This table holds calculated density, density of states near the Fermi level and volume per atom for 12 crystals that contain zirconium. I ran the calculations in GPAW at the PBE level. The mean atomic mass in the table is not a calculated result. It follows from the formula.

```
crystal,structure,density (g/cm³),mean atomic mass (u),DOS within 0.2 eV of the Fermi level (states/eV per atom),volume per atom (Å³)
BaZrS2,R-3m,5.2,73,0.514,23.48
K2ZrNiO4,F-43m,2.8,37,0.716,21.80
CaZrP2,R-3m,3.8,48,0.152,21.23
ZrSiSnC,P3m1,5.4,63,0.541,19.26
ZrZnAgC2,I-4m2,5.0,58,0.436,19.08
ZrNb3Si4,Pmm2,6.1,60,0.515,16.44
ZrTiSi2,Pmn2_1,5.0,49,0.299,16.35
ZrCoRuSi2,I-4m2,6.9,61,0.509,14.72
ZrHfC2,P4/mmm,9.5,73,0.141,12.81
ZrHf2C2N,P3m1,10.8,81,0.169,12.48
ZrHf4C2N3,Imm2,11.9,87,0.268,12.21
ZrNb2N3,P-3m1,8.0,53,0.423,11.07
```

The volume per atom ranges from 11.07 Å³ for ZrNb2N3 to 23.48 Å³ for BaZrS2. The volume per atom and the density tend to move in opposite directions, with some exceptions.

The tendency does not hold for ZrSiSnC and ZrTiSi2. The volume per atom of ZrSiSnC is larger (19.26 Å³ against 16.35 Å³), but its density (5.4 g/cm³) is higher than that of ZrTiSi2 (5.0 g/cm³). Although the atoms of ZrSiSnC take up more room than those of ZrTiSi2, ZrSiSnC has the higher density, because its mean atomic mass is 63 u compared with 49 u. The 3 crystals that contain nitrogen have a mean volume per atom of 11.92 Å³, the others one of 18.35 Å³.